### Calculated minimum direct gap and electron affinity for films that contain nitrogen

This table covers 15 films that contain nitrogen. It shows minimum direct gap and electron affinity. These were computed with PBE+D3, using VASP. The crystal structures were relaxed beforehand with PBEsol.

```
crystal        crystal structure    film  minimum direct gap (eV)  electron affinity (eV)
Si2GeN4(010)              P2_1/m   4.4 Å                      0.7                    5.24
Ge3N4(0001)               P6_3/m   7.7 Å                      0.8                    5.17
ZnGeN2(11-20)                R3m   9.5 Å                      0.3                    5.01
Ge2SiN4(010)              P2_1/m   7.6 Å                      1.0                    4.92
InN(110)             zinc blende  14.1 Å                      0.3                    4.85
Ga2AsN(11-20)                R3m   7.1 Å                      0.6                    4.35
AlGaPN(11-20)               P3m1   8.7 Å                      0.8                    4.13
AlGaInN3(100)               P2_1  14.7 Å                      1.5                    4.03
Zn2NCl(100)               Pna2_1   9.1 Å                      2.0                    3.81
GaAlN2(11-20)               P3m1   9.4 Å                      2.3                    3.47
MgGeN2(100)               Pna2_1  11.0 Å                      1.5                    3.42
Al2B2PN3(010)                 Cm   6.7 Å                      1.8                    3.24
MgSiN2(11-20)                R3m   9.2 Å                      1.6                    3.10
AlN(11-20)              wurtzite   9.3 Å                      3.0                    2.86
Li3N(10-10)               P6/mmm  12.5 Å                      1.2                    1.86
```

The electron affinity ranges from 1.86 eV for Li3N(10-10) to 5.24 eV for Si2GeN4(010). Compare electron affinity and minimum direct gap. In most cases, the crystal with the larger electron affinity has the smaller minimum direct gap. The tendency does not hold for Zn2NCl(100) and Li3N(10-10). The electron affinity is 3.81 eV for Zn2NCl(100) and 1.86 eV for Li3N(10-10). The minimum direct gap is 2.0 eV for Zn2NCl(100) and 1.2 eV for Li3N(10-10), so larger for Zn2NCl(100). Group the crystals. 5 of them contain germanium, with a mean electron affinity of 4.75 eV. The others give a mean of 3.57 eV.